The table lists volume per atom, band gap, effective hole mass and density for 13 crystals that contain selenium. All values were calculated with PBEsol in VASP.

| crystal | structure | volume per atom (Å³) | band gap (eV) | hole mass (mₑ) | density (g/cm³) |
|---|---|---|---|---|---|
| CsNaMgSe2 | P-4m2 | 31.8 | 1.4 | 1.24 | 3.53 |
| RbMg2AsSe | I-4m2 | 31.8 | 0.5 | 0.96 | 3.01 |
| Mg2HgTe2Se | Imm2 | 31.5 | 0.9 | 0.26 | 5.13 |
| Mg4Cd4Te5Se3 | Pm | 31.2 | 1.1 | 0.34 | 4.73 |
| MgZn3Cd4Te5Se3 | Pm | 29.3 | 0.6 | 0.19 | 5.48 |
| CdPb3Te2Se2 | R3m | 29.2 | 0.5 | 0.27 | 8.17 |
| Mg3Cd3Se5S | P3m1 | 26.6 | 1.2 | 0.39 | 4.36 |
| LaInSe3 | Pnma | 25.8 | 0.9 | 0.35 | 6.30 |
| Cd2Pb6Se5S3 | Pm | 25.8 | 0.4 | 0.25 | 7.88 |
| Mg5ZnTeSe3S2 | Pm | 25.3 | 1.4 | 0.50 | 3.37 |
| Mg4HgSe2S3 | R3m | 24.5 | 0.8 | 0.32 | 3.74 |
| ZrHfSi2Se8 | I-4m2 | 24.3 | 0.7 | 0.83 | 5.46 |
| Na4Zn4SiSe2C | I4mm | 19.3 | 0.9 | 1.35 | 3.95 |

A tendency is seen: as the density rises, the effective hole mass mostly falls. Compare ZrHfSi2Se8 (density 5.46 g/cm³, effective hole mass 0.83 mₑ) with Mg4HgSe2S3 (density 3.74 g/cm³, effective hole mass 0.32 mₑ). ZrHfSi2Se8 has the higher density, yet the larger effective hole mass. Another exception is given by CdPb3Te2Se2 and MgZn3Cd4Te5Se3. The density of CdPb3Te2Se2 is higher, at 8.17 g/cm³ against 5.48 g/cm³, but its effective hole mass of 0.27 mₑ is larger than that of MgZn3Cd4Te5Se3, which is 0.19 mₑ. The mean density is 4.17 g/cm³ for the 8 crystals that contain magnesium and 6.35 g/cm³ for all others.